The substitution energy and maximum gap near the Fermi level of 10 chlorine-doped crystals are listed in the table below. All values were calculated at the PBEsol level with VASP 6.6.1.

```
crystal    crystal structure                      defect  substitution energy (eV)  max. gap near the Fermi level (eV)
Mg2SiO4                P-3m1  Cl-doped, cell of 42 atoms                       5.5                                 3.2
Ba2ZrHfO6             P4/mmm  Cl-doped, cell of 30 atoms                       4.4                                 3.1
Sr2ZrTiO6               I4/m  Cl-doped, cell of 40 atoms                       3.8                                 2.8
ZnSe2O5                 Pbcn  Cl-doped, cell of 32 atoms                       2.9                                 2.0
Hf2TiVO8                  Pm  Cl-doped, cell of 24 atoms                       2.6                                 2.6
AlCuSe2                I-42d  Cl-doped, cell of 32 atoms                       1.3                                 0.6
NaInS2                  R-3m  Cl-doped, cell of 28 atoms                       0.0                                 1.8
CsAg2Br3                Cmcm  Cl-doped, cell of 24 atoms                      -0.1                                 2.1
Mn2SeS                  R-3m  Cl-doped, cell of 28 atoms                      -0.1                                 0.5
TlAg2I3                 Cmcm  Cl-doped, cell of 24 atoms                      -0.2                                 2.1
```

Of all entries, Cl-doped Mg2SiO4 shows the largest maximum gap near the Fermi level (3.2 eV) and Cl-doped Mn2SeS the smallest (0.5 eV). A higher substitution energy is generally accompanied by a larger maximum gap near the Fermi level, although the trend is not strict. This tendency does not hold for Cl-doped AlCuSe2 and Cl-doped TlAg2I3. Although Cl-doped AlCuSe2 has the higher substitution energy of the two (1.3 eV against -0.2 eV), its maximum gap near the Fermi level, 0.6 eV, is smaller than that of Cl-doped TlAg2I3, 2.1 eV. When the crystals are grouped, the 3 that contain selenium show a mean maximum gap near the Fermi level of 1.0 eV, while the remainder show 2.5 eV.

The defects are considered in the neutral state, with energies given for exchange of atoms with the pure elements.